**Calculated elastic constant C44 and density for crystals that contain oxygen**

This entry collects elastic constant C44 and density for 10 crystals that contain oxygen. None of the values is measured: I calculated all of them in SevenNet with SevenNet-l3i5.

| crystal | C44 (GPa) | density (g/cm³) |
|---|---|---|
| CsLiCrO4 (F-43m) | 15.78 | 3.0 |
| TiAl2GaO6 (R3) | 84.34 | 4.6 |
| Y2O3 (P-4m2) | 18.33 | 4.7 |
| ScInO3 (cubic perovskite) | 18.17 | 5.1 |
| MgScGa3CdO8 (R3m) | 47.66 | 5.2 |
| LaScO3 (R32) | 46.69 | 5.3 |
| CeSnO4 (I4_1/amd) | 37.19 | 5.8 |
| SrBi2O6 (P-31m) | 28.36 | 6.6 |
| CdCuO2 (P-4m2) | 14.24 | 7.0 |
| BaSrPb2O6 (P4/mmm) | 45.05 | 7.6 |

Between density and elastic constant C44 there is no evident link in these data. ScInO3 and MgScGa3CdO8 have nearly the same density, 5.1 g/cm³ and 5.2 g/cm³, but clearly different elastic constants C44: 18.17 GPa and 47.66 GPa. No crystal here exceeds the elastic constant C44 of TiAl2GaO6, which is 84.34 GPa, and none falls below that of CdCuO2, which is 14.24 GPa.